## Crystals that contain lead, calculated effective electron mass and minimum direct gap

Calculated values of effective electron mass and minimum direct gap for 15 crystals that contain lead follow. Method: r2SCAN. Program: VASP 6.6.1. The crystal structures were relaxed beforehand with rev-vdW-DF2. The formula, not the calculation, gives the mean atomic mass.

| crystal | electron mass (mₑ) | mean atomic mass (u) | minimum direct gap (eV) |
|---|---|---|---|
| PbTe (Cmcm) | 0.20 | 167.4 | 1.3 |
| SnPb3I8 (P3m1) | 0.41 | 146.3 | 2.3 |
| Pb4TeSe2S (Pm) | 0.37 | 143.3 | 0.6 |
| PbSe (Cmcm) | 0.15 | 143.1 | 1.1 |
| SnPb2TeSe2 (P3m1) | 0.14 | 136.4 | 0.5 |
| SnPbI2Br2 (Pm) | 0.45 | 123.3 | 2.1 |
| MgPbI4 (R-3m) | 0.74 | 123.2 | 2.2 |
| GePb7O8 (Cm) | 0.45 | 103.2 | 1.4 |
| TaPb2BiO6 (Pmm2) | 0.56 | 90.0 | 1.9 |
| MgPb3O4 (I4mm) | 0.47 | 88.7 | 2.6 |
| MgCdPb2O4 (P4mm) | 0.68 | 76.9 | 1.8 |
| SnPbO3 (P4mm) | 0.27 | 74.8 | 2.6 |
| MgPbO2 (P4/nmm) | 0.42 | 65.9 | 2.3 |
| BePbF4 (Pnma) | 0.81 | 48.7 | 5.8 |
| Ti2GePbO6 (P4mm) | 1.10 | 47.2 | 2.8 |

The largest minimum direct gap belongs to BePbF4 (5.8 eV), the smallest minimum direct gap to SnPb2TeSe2 (0.5 eV). As a rule, the minimum direct gap is smaller where the mean atomic mass is higher. SnPb3I8 is an exception: its mean atomic mass is higher than that of GePb7O8 (146.3 u against 103.2 u), yet its minimum direct gap is larger (2.3 eV against 1.4 eV). Mean minimum direct gap: 0.7 eV for the 3 crystals that contain selenium, 2.4 eV for the rest.